# Change in volume per atom, distance to the site's neighbours and maximum gap near the Fermi level computed for point defects in crystals that contain cadmium

For 19 point defects in crystals that contain cadmium, the change in volume per atom, distance to the site's neighbours and maximum gap near the Fermi level were calculated at the PBEsol level using VASP 6.6.1. The results are collected in the following table.

| crystal | crystal structure | defect | change in volume (%) | mean distance to neighbours (Å) | max. gap near the Fermi level (eV) |
|---|---|---|---|---|---|
| Zn5CdS6 | P3m1 | Br-doped, cell of 36 atoms | 2.80 | 2.6921 | 1.27 |
| Mg2ZnCdO4 | Amm2 | In-doped, cell of 32 atoms | 2.40 | 2.1074 | 1.17 |
| Al4CdO7 | C2/c | 6.25% Hg | 2.14 | 2.1756 | 2.33 |
| CaCd2P2 | P-3m1 | K-doped, cell of 30 atoms | 1.51 | 3.0775 | 0.88 |
| MgZnCdS3 | P3m1 | Se-doped, cell of 24 atoms | 1.28 | 2.6710 | 0.53 |
| ZnCdTe2 | P3m1 | Tl-doped, cell of 36 atoms | 1.28 | 2.9494 | 0.39 |
| Cd3TeO6 | P2_1/c | 8.33% In | 0.96 | 2.3408 | 0.52 |
| MgZn2CdO4 | Pm | Ga-doped, cell of 32 atoms | 0.47 | 1.8914 | 0.74 |
| MgCdSn2O6 | R3 | 12.5% In | 0.18 | 2.1833 | 1.64 |
| AlCdAsSe | R3m | Ga-doped, cell of 28 atoms | 0.04 | 2.4747 | 0.92 |
| MgCd4Se4S | Imm2 | 12.5% As | -0.26 | 2.5954 | 0.60 |
| HfCdO3 | R3c | Ta-doped, cell of 30 atoms | -0.29 | 2.0022 | 2.21 |
| MgCdTe2 | R3m | Au-doped, +0.75% biaxial strain in the (0001) plane, cell of 28 atoms | -0.66 | 2.7193 | 0.89 |
| MgCdS2O8 | Amm2 | 12.5% N | -1.32 | 1.5708 | 2.27 |
| Cd3TeSe2 | P2_1 | P-doped, cell of 24 atoms | -1.33 | 2.4846 | 0.36 |
| MgCd4Te2Se3 | Cm | Li-doped, cell of 30 atoms | -1.45 | 2.5810 | 0.84 |
| CdP2 | I4_122 | 25% Ag | -2.08 | 2.5183 | 0.56 |
| CdH2O2 | Cm | Mg-doped, cell of 30 atoms | -3.79 | 2.1311 | 1.81 |
| ZnCd2Te3 | Imm2 | 16.7% As | -4.23 | 2.5010 | 0.72 |

The change in volume per atom ranges from -4.23 % for ZnCd2Te3 with 16.7% As to 2.80 % for Br-doped Zn5CdS6. The change in volume per atom and the distance to the site's neighbours show no clear relation in this table. The change in volume per atom hardly separates MgCdS2O8 with 12.5% N (-1.32 %) from P-doped Cd3TeSe2 (-1.33 %). The distance to the site's neighbours does: 1.5708 Å against 2.4846 Å.